### Table of work function and density of states near the Fermi level for films with (001) faces that contain yttrium

Calculations with PBEsol in the unnamed code yield the work function and density of states near the Fermi level for 9 films with (001) faces that contain yttrium. These values make up the table.

```
crystal             crystal structure                     film  work function (eV)  DOS within 0.2 eV of the Fermi level (states/eV per atom)
YP(001)                     rock salt                   14.0 Å               4.130                                                        0.1
Y5In10Au3Te12(001)                  –   9 Å, In at the surface               4.114                                                        0.4
YGe3(001)                        Cmcm                    5.8 Å               4.045                                                        0.6
Y4ScAs5(001)                     I4/m                    8.5 Å               3.890                                                        0.1
Y4AlNi3(001)                        –  11 Å, Al at the surface               3.520                                                        1.0
Y5Sc10Au3Te12(001)                  –   9 Å, Sc at the surface               3.486                                                        0.8
Y4Ni3Si(001)                        –  11 Å, Si at the surface               3.346                                                        0.8
YNi(001)                         Pnma                    5.4 Å               3.010                                                        0.6
Y(001)                              –   10 Å, Y at the surface               2.752                                                        2.0
```

The work function and the density of states near the Fermi level broadly run in opposite directions. One exception is Y4AlNi3(001). Its work function of 3.520 eV exceeds the 3.010 eV of YNi(001), but its density of states near the Fermi level (1.0 states/eV per atom) is higher than that of YNi(001) (0.6 states/eV per atom).